Calculated minimum direct gap and mean nearest-neighbour distance for crystals of space group P2_1/c

The values in this table are minimum direct gap and mean nearest-neighbour distance for 10 crystals of space group P2_1/c, calculated in the unnamed plane-wave code at the r2SCAN level.

```
crystal	minimum direct gap (eV)	mean nearest-neighbour distance (Å)
K2CO3	4.6	1.769
ZrSnO4	3.3	2.067
I2O5	3.3	1.816
TiSiO4	1.9	1.796
LiBiO3	1.0	2.006
RuPSe	1.0	2.393
HgP4	0.9	2.244
CdP4	0.8	2.276
ZnP4	0.5	2.235
CoAs2	0.3	2.327
```

In most cases, a crystal whose mean nearest-neighbour distance is larger has a minimum direct gap that is smaller. The trend does not hold everywhere. RuPSe has a larger mean nearest-neighbour distance than ZnP4 (2.393 Å vs. 2.235 Å), and still its minimum direct gap (1.0 eV) is larger than that of ZnP4 (0.5 eV).